# Computed volume per atom and formation energy in crystals that contain chromium

For this exercise I calculated the volume per atom and formation energy of 10 crystals that contain chromium with PBE, running VASP 6.6.1, and collected the results in the table below. Only the mean atomic mass is not a calculated result here. The formula determines it.

```
crystal       structure  volume per atom (Å³)  formation energy (eV/atom)  mean atomic mass (u)
PrCr4Ge2       P4_2/mnm                 16.19                       -0.04                  70.6
Pr2Nd2Cr2As5      P-3m1                 24.82                       -1.05                  95.4
CrAl4B10         P6/mmm                  8.39                       -0.09                  17.9
Nb3Cr2FeB         Fd-3m                 14.00                       -0.07                  64.2
PrCr2GaC           Cmcm                 15.50                       -0.07                  65.3
CrFe12Si3         Pm-3m                 11.06                       -0.23                  50.4
CrSb           P6_3/mmc                 25.70                        0.41                  86.9
MnCr5Sb3           Imm2                 17.56                        0.31                  75.6
DyCr2BAs           Cmcm                 14.90                       -0.32                  70.4
Hf4Mn3Cr5      P6_3/mmc                 14.56                       -0.15                  94.9
```

The volume per atom ranges from 8.39 Å³ for CrAl4B10 up to 25.70 Å³ for CrSb. On the whole, volume per atom rises with mean atomic mass in this table, though not in every case. There are exceptions, such as Hf4Mn3Cr5 and PrCr4Ge2: Hf4Mn3Cr5 has the higher mean atomic mass (94.9 u against 70.6 u), yet its volume per atom is smaller (14.56 Å³ against 16.19 Å³). Among the 3 crystals that contain boron, the volume per atom averages 12.43 Å³. The remaining crystals average 17.91 Å³. With mean atomic mass values of 95.4 u and 94.9 u, Pr2Nd2Cr2As5 and Hf4Mn3Cr5 are hard to tell apart by mean atomic mass. Their volume per atom separates them clearly, 24.82 Å³ against 14.56 Å³.

Calculations of this kind do not tell us whether all of these crystals can be made, and some of them exist only on paper.